### Calculated Poisson's ratio and Debye temperature of crystals of space group P2/m

For 7 crystals of space group P2/m, the Poisson's ratio and Debye temperature were calculated with PET-OMAD-S using UPET 0.3.1. The results are collected in the following table.

```
crystal       Poisson's ratio  elastic Debye temperature (K)
TaW3Si8                  0.20                         551.57
YSc2N3                   0.19                         763.11
Sn2Pb2P2BrCl             0.32                         182.21
VW3Si8                   0.19                         599.53
CuAu3Sb4                 0.40                         165.23
NbW3Si8                  0.19                         574.09
Si3Ge                    0.26                         469.21
```

YSc2N3 shows the highest Debye temperature, 763.11 K, whereas CuAu3Sb4 shows the lowest, 165.23 K. Crystals with a higher Poisson's ratio tend to have a lower Debye temperature. The Debye temperature decreases monotonically in the series VW3Si8 599.53 K, NbW3Si8 574.09 K, TaW3Si8 551.57 K, in which one element descends through its group.